### Results for crystals that contain mercury: band gaps

The table below lists the band gaps of 6 crystals that contain mercury, as they were calculated with PW91 in SIESTA. All structures used here had first been relaxed with r2SCAN. The column with the mean atomic mass did not come from the calculations but from the formulas.

```
crystal        structure  mean atomic mass (u)  band gap (eV)
MgCdHg2Te4          Pmm2                   131           0.42
Zn5HgSe2S4            Cm                    68           1.08
MgZn4HgSe2S4          Cm                    64           1.21
Mg3Zn2HgSe2S4         Cm                    58           1.50
Mg4ZnHgSe2S4          Cm                    54           1.72
Mg5HgSe2S4            Cm                    51           1.80
```

In this table, the mean atomic mass ran exactly against the band gap: the one order of the crystals was the reverse of the other throughout.